Calculated distance to the site's neighbours and change in volume per atom of point defects in crystals that contain indium

Below are the distance to the site's neighbours and change in volume per atom of 10 point defects in crystals that contain indium. These were computed, not measured. We used MACE-MPA-0 as run in MACE.

```json
[
  {"crystal": "Ga2InBi3", "crystal structure": "P3m1", "defect": "25% Sn", "mean distance to neighbours (Å)": 3.007, "change in volume (%)": 4.9},
  {"crystal": "InTe", "crystal structure": "I4/mcm", "defect": "Sb-doped, cell of 32 atoms", "mean distance to neighbours (Å)": 2.966, "change in volume (%)": 0.3},
  {"crystal": "GaInTe2", "crystal structure": "R-3m", "defect": "7.14% As", "mean distance to neighbours (Å)": 2.815, "change in volume (%)": -1.8},
  {"crystal": "InSb", "crystal structure": "zinc blende", "defect": "Hf-doped, cell of 32 atoms", "mean distance to neighbours (Å)": 2.800, "change in volume (%)": 0.2},
  {"crystal": "Al2In2Sb3P", "crystal structure": "P3m1", "defect": "12.5% Cd", "mean distance to neighbours (Å)": 2.799, "change in volume (%)": 1.3},
  {"crystal": "InMo3Se3", "crystal structure": "P6_3/m", "defect": "16.7% Cl", "mean distance to neighbours (Å)": 2.668, "change in volume (%)": 2.9},
  {"crystal": "Ga2InSb3", "crystal structure": "P3m1", "defect": "8.33% Si", "mean distance to neighbours (Å)": 2.524, "change in volume (%)": -2.6},
  {"crystal": "Sc3InN4", "crystal structure": "R-3m", "defect": "25% O", "mean distance to neighbours (Å)": 2.500, "change in volume (%)": 9.5},
  {"crystal": "ScInN2", "crystal structure": "P3m1", "defect": "Sn-doped, −1% biaxial strain in the (0001) plane, cell of 36 atoms", "mean distance to neighbours (Å)": 2.101, "change in volume (%)": 0.5},
  {"crystal": "Sc5InN6", "crystal structure": "P-3m1", "defect": "Si-doped, cell of 48 atoms", "mean distance to neighbours (Å)": 2.047, "change in volume (%)": -2.2}
]
```

Of all the crystals, Ga2InBi3 with 25% Sn reached the largest distance to the site's neighbours: 3.007 Å. Si-doped Sc5InN6 had the smallest distance to the site's neighbours: 2.047 Å. Distance to the site's neighbours and change in volume per atom showed no clear relation in this table. The distance to the site's neighbours was almost equal for Ga2InSb3 with 8.33% Si (2.524 Å) and Sc3InN4 with 25% O (2.500 Å). The change in volume per atom was not: −2.6 % and 9.5 %.